Minimum optical phonon frequency, shear modulus and bulk modulus for a set of crystals of three elements

Calculations with PET-OMat-S, carried out in UPET, yielded the minimum optical phonon frequency, shear modulus and bulk modulus of the 15 crystals of three elements shown in the table.

```
crystal   structure  min. optical phonon at Γ (cm⁻¹)  shear modulus (GPa)  bulk modulus (GPa)
Co2NiMo3       Cmmm                            146.9                103.9                 241
Ga6AsP5        C222                             85.8                 47.5                  73
Ta2MoN3         P-6                            145.2                144.3                 306
Co3Ni3W2       Amm2                             98.8                115.0                 256
TaGaO4         C2/m                             83.7                 63.1                 173
Ag2PtIr3       P4mm                             60.1                 84.6                 192
MgCoO2       P4/mmm                           -244.6                 38.9                 103
Ti3WSi4        Pmm2                            121.7                 61.1                 155
NbW2Mo         Pmmm                            145.0                102.1                 254
Li6ScPb        R-3m                             45.9                  8.3                  23
Fe3Ni3C2         C2                            134.3                 80.8                 216
Ge5SnN8         I-4                            106.5                 81.7                 164
LaAlGa        P-6m2                             80.4                 48.3                  63
MoS2O9         Cmmm                           -663.7                123.0                 152
ZrWC           P3m1                            141.5                 89.8                 202
```

As a rule, crystals whose bulk modulus is higher also have a higher minimum optical phonon frequency. One departure is seen for Co3Ni3W2, whose bulk modulus of 256 GPa is higher than the 202 GPa of ZrWC, while its minimum optical phonon frequency of 98.8 cm⁻¹ is lower than the 141.5 cm⁻¹ of ZrWC. Ti3WSi4 and MoS2O9 have nearly the same bulk modulus (155 GPa and 152 GPa), but clearly different values of minimum optical phonon frequency (121.7 cm⁻¹ and -663.7 cm⁻¹). A negative entry in the table of phonon frequencies is to be read as an imaginary frequency. Such a frequency indicates that the structure, in this form, is not stable.